This memo collects calculated mean nearest-neighbour distance and effective hole mass for 7 sheets that contain oxygen. The calculations were run with LDA in CP2K.

| crystal | form | mean nearest-neighbour distance (Å) | hole mass (mₑ) |
|---|---|---|---|
| Ge3Sb2O9 | 2 layers | 1.76 | 1.642 |
| MoO3 | single layer | 1.77 | 1.138 |
| TiGeO3 | single layer | 1.91 | 1.117 |
| MgSnO2 | single layer | 2.02 | 1.503 |
| SnO2 | 2 layers | 2.08 | 3.754 |
| PbO | 2 layers | 2.19 | 1.838 |
| BiClO | 2 layers | 2.55 | 0.752 |

There is no clear connection between the mean nearest-neighbour distance and the effective hole mass of these crystals. At the upper end of the effective hole mass values is SnO2, with 3.754 mₑ. At the lower end is BiClO, with 0.752 mₑ.